Here I report calculated effective hole mass, effective electron mass and band gap for 15 crystals that contain oxygen. All values come from PBE calculations carried out in VASP.

```
crystal,structure,hole mass (mₑ),electron mass (mₑ),band gap (eV)
Lu2TaNbSi4O16,P-4m2,2.507,2.01,2.72
LaScO3,P6_3/mmc,1.978,1.02,3.24
Mg5SnO6,C2/m,1.470,0.87,0.96
HfO2,fluorite,0.723,0.85,3.80
HfAl2PbO6,R32,1.367,0.84,2.41
NaLaTi4Pb2O12,P-42m,1.181,0.68,1.75
ZnSn2PbO4,I4mm,0.997,0.49,1.40
BaSn2PbO6,P4_2/mcm,1.450,0.49,1.19
LuYAl2O6,P4/mmm,0.753,0.47,2.96
LuScGa2O6,P-3m1,1.114,0.34,2.55
HfCdO3,R32,1.562,0.33,2.28
Sr3ZrSn2O9,P-3m1,1.177,0.33,2.83
Zn2GeSnO6,Ima2,2.180,0.31,1.74
Mg3CdO4,P2/m,1.143,0.27,1.81
LuGa2InO6,R3,1.971,0.25,2.22
```

At the upper end of the effective electron mass values lies Lu2TaNbSi4O16 with 2.01 mₑ. At the lower end lies LuGa2InO6 with 0.25 mₑ. The effective electron mass does not follow the band gap in any clear way here.